## Calculated values of density of states near the Fermi level and formation energy for crystals that contain platinum

The following table contains calculated density of states near the Fermi level and formation energy for 12 crystals that contain platinum. The calculations were done with PBEsol in VASP 6.6.1.

```
crystal     structure  DOS within 0.2 eV of the Fermi level (states/eV per atom)  formation energy (eV/atom)
Al2CuPt3       P4/mmm                                                      0.293                       −0.78
Cu5Pt           P-3m1                                                      0.329                       −0.03
Al2InPt         P-3m1                                                      0.322                       −0.46
YPt2PbP        P4/nmm                                                      0.421                       −0.65
Co3Pt2          P-3m1                                                      0.958                        0.08
NiPt3SiGe3         Pm                                                      0.292                       −0.53
Fe5CoNiPt      P4/mmm                                                      1.011                       −0.02
ZnAgPt6        P4/mmm                                                      0.775                       −0.15
AuPtSn6Bi2         C2                                                      0.431                       −0.18
Pt2SiSn        Pmc2_1                                                      0.246                       −0.57
Lu4Ag2AuPt       R-3m                                                      0.528                       −0.75
Cu2PtIr           R3m                                                      0.934                        0.04
```

I obtain the highest formation energy for Co3Pt2, with 0.08 eV/atom, and the lowest for Al2CuPt3, with −0.78 eV/atom. Crystals with a higher density of states near the Fermi level tend to have a higher formation energy as well, although the trend is not without exceptions. For Lu4Ag2AuPt and Al2InPt, the trend is reversed: Lu4Ag2AuPt has the higher density of states near the Fermi level of the two (0.528 states/eV per atom and 0.322 states/eV per atom), but the formation energy of Lu4Ag2AuPt (−0.75 eV/atom) is lower than that of Al2InPt (−0.46 eV/atom).